The table lists the maximum atomic spin moment and maximum gap near the Fermi level of 10 point defects in crystals that contain aluminium, as calculated with HSE06 in VASP. All structures had been relaxed beforehand, with PBEsol.

```
crystal     crystal structure                                                                       defect  max. spin moment of an atom (μB)  max. gap near the Fermi level (eV)
Al4As3P                  Pmm2  Al-on-P antisite, −2.4% biaxial strain in the (001) plane, cell of 32 atoms                             0.000                                 0.4
GaAlSb2                  P3m1                            Sb-on-Ga antisite (site 3 of 3), cell of 36 atoms                             0.000                                 0.6
Al2AsP                    R3m     P interstitial, −1% biaxial strain in the (0001) plane, cell of 29 atoms                             0.156                                 0.6
Al2GaAsP2               I-4m2                                  middle pair of Pb dopants, cell of 54 atoms                             0.139                                 1.0
Al4AsP3                    Cm                                                 As vacancy, cell of 31 atoms                             0.057                                 1.1
Al3Ga2InP6                 Cm                                   Ga vacancy (site 2 of 2), cell of 23 atoms                             0.210                                 1.2
AlP                      Imm2           P vacancy, −1% biaxial strain in the (110) plane, cell of 31 atoms                             0.088                                 1.3
ScAlGa2N4               P-42m                                                   Pb-doped, cell of 32 atoms                             0.149                                 1.8
GaAl3N4                 Pm-3m                                                    C-doped, cell of 32 atoms                             0.189                                 2.5
AlGaIn2O6               P-6m2                                                                       25% Mg                             0.374                                 2.9
```

When the crystals are compared by maximum gap near the Fermi level, those with the larger values are mostly found to have a larger maximum atomic spin moment too. The P vacancy in AlP and the P interstitial in Al2AsP go against this. Although the maximum gap near the Fermi level of the P vacancy in AlP (1.3 eV) is larger than that of the P interstitial in Al2AsP (0.6 eV), a smaller maximum atomic spin moment is obtained for the P vacancy in AlP: 0.088 μB against 0.156 μB. The 6 crystals that contain phosphorus have a mean maximum gap near the Fermi level of 0.9 eV, the others one of 1.9 eV. Of all crystals in the table, the Al-on-P antisite in Al4As3P has the smallest maximum gap near the Fermi level (0.4 eV) and AlGaIn2O6 with 25% Mg the largest (2.9 eV).